The table lists the maximum atomic spin moment, degree of spin polarisation near the Fermi level and density of states near the Fermi level of 6 crystals that contain oxygen, calculated with LDA in FLEUR MaX-R8.1. Structures used here come from an earlier relaxation with r2SCAN. Mean atomic masses come from the formulas, not from the calculations.

```
crystal            max. spin moment of an atom (μB)  mean atomic mass (u)  degree of spin polarisation (%)  DOS within 0.2 eV of the Fermi level (states/eV per atom)
MnFeBi2O6 (R-3)                                 3.5                 62.47                             99.8                                                      0.441
MgCoO2 (R-3m)                                   2.5                 28.81                            100.0                                                      0.764
ZrRuPb2O6 (Fm-3m)                               1.1                 70.27                             33.5                                                      0.427
V2O3 (R-3c)                                     0.9                 29.98                             54.7                                                      0.662
VO2 (rutile)                                    0.8                 27.65                             51.4                                                      0.661
AlRuBi2O6 (R-3)                                 0.6                 64.20                             73.2                                                      0.503
```

The density of states near the Fermi level is highest for MgCoO2 (0.764 states/eV per atom) and lowest for ZrRuPb2O6 (0.427 states/eV per atom). Crystals with a higher density of states near the Fermi level mostly have a lower mean atomic mass. The tendency does not hold for MgCoO2 and VO2. Although the density of states near the Fermi level of MgCoO2, 0.764 states/eV per atom, is higher than that of VO2, 0.661 states/eV per atom, its mean atomic mass of 28.81 u is higher than the 27.65 u of VO2.